### Crystals of four elements: calculated mean nearest-neighbour distance and density

The following table reports calculated mean nearest-neighbour distance and density for 11 crystals of four elements, obtained with PBEsol in Quantum ESPRESSO. The column for the mean atomic mass contains values derived from the chemical formulae, not from the calculations.

| crystal | structure | mean nearest-neighbour distance (Å) | density (g/cm³) | mean atomic mass (u) |
|---|---|---|---|---|
| Zr2HfGeO8 | Amm2 | 1.96 | 7.162 | 46.8 |
| Ge2SnPb5C4 | P3m1 | 2.40 | 8.750 | 112.3 |
| Ga3CuAs2Te2 | P-4m2 | 2.49 | 5.684 | 84.7 |
| AlGaIn2Sb4 | I-42m | 2.70 | 5.340 | 101.7 |
| ZnGeAsP | P-4 | 2.37 | 4.827 | 61.0 |
| LaMg2Te3F | P-6m2 | 2.80 | 5.645 | 84.2 |
| CsZrAuN2 | P-4m2 | 2.40 | 7.018 | 89.8 |
| Ba2MnFeO6 | P4/mmm | 2.11 | 6.712 | 48.1 |
| GaInAgPt | F-43m | 2.82 | 11.736 | 121.9 |
| Al3In5Sb6As2 | Pm | 2.64 | 5.180 | 96.0 |
| NaIn3Ag2S6 | C2/m | 2.62 | 5.477 | 64.6 |

Among the crystals considered, GaInAgPt has the highest density (11.736 g/cm³), whereas ZnGeAsP has the lowest density (4.827 g/cm³). The mean atomic mass and the density vary largely independently of one another in the present data. The mean density is 5.230 g/cm³ among the 3 crystals that contain arsenic and 7.230 g/cm³ among the remaining ones.